## Calculated mean nearest-neighbour distance and band gap for single layers

Below you will find mean nearest-neighbour distance and band gap of 10 single layers. The numbers come from LAK calculations run in VASP 6.6.1.

| crystal | mean nearest-neighbour distance (Å) | band gap (eV) |
|---|---|---|
| ZrSiTe | 2.81 | 0.0 |
| BSb | 2.16 | 0.3 |
| GeSb2Te4 | 3.02 | 0.6 |
| GeBiSbTe2Se2 | 2.95 | 1.0 |
| InGe2SbS5 | 2.69 | 1.2 |
| W3MoO8 | 2.04 | 1.3 |
| W3MoSe8 | 2.55 | 1.6 |
| Pt2SnTe2Se2S2 | 2.53 | 1.6 |
| PbSe | 2.83 | 2.0 |
| Bi2BrCl5 | 2.76 | 3.8 |

The band gap is largest for Bi2BrCl5, at 3.8 eV, and smallest for ZrSiTe, at 0.0 eV. Knowing the band gap of a crystal here tells you little about its mean nearest-neighbour distance. If we split the table, the 4 crystals that contain antimony come to 0.8 eV on average for band gap, and the remaining ones to 1.7 eV.